## Point defects in crystals that contain nitrogen compared by maximum shift of a host atom, outward shift of the neighbours and defect formation energy

These 9 point defects in crystals that contain nitrogen are listed with their maximum shift of a host atom, outward shift of the neighbours and defect formation energy, which we calculated with LDA in VASP 6.6.1.

```
crystal    crystal structure                                               defect  max. shift of a host atom (Å)  mean outward shift of neighbours (Å)  defect formation energy (eV)
Mg2SiGeN4               P2_1                         Ge vacancy, cell of 31 atoms                          0.292                                 0.164                          10.0
Si3N4                 P6_3/m                         Si vacancy, cell of 27 atoms                          0.177                                 0.124                          12.4
ZrN                NiAs type                         Zr vacancy, cell of 35 atoms                          0.108                                 0.105                           0.7
Li5ScTeN2             P4/mmm          Li vacancy (10-fold site), cell of 35 atoms                          0.105                                 0.105                           2.8
YSc2N3                P4/mmm           N vacancy (next to 6 Sc), cell of 47 atoms                          0.117                                 0.095                           3.8
WMoN2                   Pmm2                          W vacancy, cell of 31 atoms                          0.095                                 0.063                          -1.6
WMo3N4                 P-3m1                   Mo-on-W antisite, cell of 32 atoms                          0.009                                 0.006                          -0.5
SiGe5N8                  I-4    Si-on-Ge antisite (site 1 of 2), cell of 28 atoms                          0.093                                -0.088                          -2.4
GaInN2                  P3m1  N vacancy (next to 1 Ga and 3 In), cell of 35 atoms                          0.173                                -0.090                           1.9
```

The largest maximum shift of a host atom belongs to the Ge vacancy in Mg2SiGeN4, at 0.292 Å, and the smallest maximum shift of a host atom to the Mo-on-W antisite in WMo3N4, at 0.009 Å. A larger maximum shift of a host atom usually comes with a higher defect formation energy here, with some exceptions. The Ge vacancy in Mg2SiGeN4 breaks this: its maximum shift of a host atom is larger than that of the Si vacancy in Si3N4, 0.292 Å against 0.177 Å, yet its defect formation energy is lower, 10.0 eV against 12.4 eV. For the 3 crystals that contain silicon, the mean maximum shift of a host atom comes to 0.187 Å. The others average 0.101 Å.